Below are electron affinity, mean nearest-neighbour distance and minimum direct gap of 6 films that contain iodine. All values come from LDA calculations run in SIESTA 5.4.2.

| crystal | crystal structure | film | electron affinity (eV) | mean nearest-neighbour distance (Å) | minimum direct gap (eV) |
|---|---|---|---|---|---|
| Hg2AsI(11-20) | R3m | 8.9 Å | 4.176 | 2.63 | 1.141 |
| CsTl2I3(110) | – | 10 Å, Tl at the surface | 4.022 | 3.56 | 1.894 |
| CsK2I3(110) | – | 10 Å, K at the surface | 2.269 | 3.61 | 2.822 |
| CsRb2I3(110) | – | 10 Å, Rb at the surface | 1.954 | 3.67 | 2.996 |
| Cs5I2Cl3(110) | – | 14 Å, I at the surface | 1.553 | 3.44 | 3.449 |
| CsI(110) | – | 10 Å, Cs at the surface | 1.410 | 3.75 | 3.401 |

CsI(110) has the largest mean nearest-neighbour distance (3.75 Å), Hg2AsI(11-20) the smallest (2.63 Å). The mean nearest-neighbour distance tends to fall as the electron affinity rises, with some exceptions. CsK2I3(110) and Cs5I2Cl3(110) run against this: CsK2I3(110) has the larger electron affinity (2.269 eV against 1.553 eV), yet its mean nearest-neighbour distance is larger, 3.61 Å against 3.44 Å.